We ran SevenNet-0 calculations in SevenNet on 14 crystals of four elements, and what you see in the table are the resulting Young's modulus, longitudinal speed of sound and elastic constant C44.

```
crystal              Young's modulus (GPa)  longitudinal speed of sound (km/s)  C44 (GPa)
HfTi2Nb2N5 (R3m)                    249.58                                 6.9        150
ScZnInO4 (R3m)                      130.77                                 6.3         47
Li3LaBiP (P3m1)                      55.55                                 3.8         21
Al2RuBiO6 (R3)                      158.06                                 5.5         57
Mn2Fe2Co3Pt7 (P4mm)                 125.90                                 3.2         77
MgIn2N2F2 (F-43m)                    65.97                                 4.7         33
Al2Ga5As6P (R3m)                     75.99                                 4.8         26
RbNaBeF4 (P6_3)                      26.22                                 3.7         12
YAgSeO (R3m)                         54.79                                 3.8         20
In4Sb2AsP (R3m)                      33.59                                 3.3         11
Sr2CoNiO5 (P4/mmm)                  105.24                                 5.3         33
LuAl2BiO6 (P4/mmm)                  277.79                                 6.5        112
Co2Cu4PtRu (P4mm)                   110.07                                 4.4         47
AlGaCdS4 (I-4)                       48.88                                 4.2         28
```

For elastic constant C44, the two ends are HfTi2Nb2N5 at 150 GPa and In4Sb2AsP at 11 GPa. If you sort by Young's modulus, you'll see that the elastic constant C44 mostly goes up along with it, so a higher Young's modulus tends to come with a higher elastic constant C44.

Against the trend, Li3LaBiP has a higher Young's modulus than AlGaCdS4, 55.55 GPa against 48.88 GPa, and an elastic constant C44 that is lower, 21 GPa against 28 GPa. Averaged over the 3 crystals that contain phosphorus, the elastic constant C44 is 19 GPa, while the others come to 56 GPa.